VASP 6.6.1 calculations with MS2 supplied the band gap, electron affinity and ionisation energy of the 12 films that contain phosphorus tabulated below. The crystal structures had been relaxed with PBEsol before these calculations.

```
crystal             crystal structure                   film  band gap (eV)  electron affinity (eV)  ionisation energy (eV)
Ge15P2N18(0001)                     –  8 Å, P at the surface            1.3                     4.6                    5.94
ZnSnP2(110)                     I-42d                  7.9 Å            0.8                     4.5                    5.33
Al6SbAs3P2(010)                    Cm                 18.1 Å            1.0                     4.4                    5.36
Al5As4P(100)                    I-4m2                  8.0 Å            1.4                     4.3                    5.72
AlGaInP3(11-20)                  P3m1                  7.9 Å            1.6                     4.1                    5.70
Al2GaIn3As3P3(010)                 Cm                 12.3 Å            1.4                     4.1                    5.42
AlIn4AsP4(11-20)                  R3m                  8.3 Å            1.5                     4.0                    5.47
AlGaPN(11-20)                    P3m1                  5.2 Å            1.6                     3.9                    5.52
Al2GaP2N(11-20)                  P3m1                  3.6 Å            2.2                     3.7                    5.83
AlGa4AsP4(100)                   Imm2                  3.9 Å            2.0                     3.7                    5.65
In3SbAsP(11-20)                  P3m1                  4.3 Å            1.6                     3.6                    5.18
B4PN3(010)                         Cm                  5.4 Å            3.0                     2.8                    5.86
```

In this set the band gap is largest for B4PN3(010) (3.0 eV) and smallest for ZnSnP2(110) (0.8 eV). The electron affinity and the band gap mostly move in opposite directions in this table. AlGaInP3(11-20) runs against this tendency: its electron affinity of 4.1 eV is larger than that of AlIn4AsP4(11-20) (4.0 eV), yet its band gap, 1.6 eV, is larger than the 1.5 eV of AlIn4AsP4(11-20). Split by whether they contain nitrogen, the crystals give mean band gaps of 2.0 eV for the 4 that do and 1.4 eV for the others.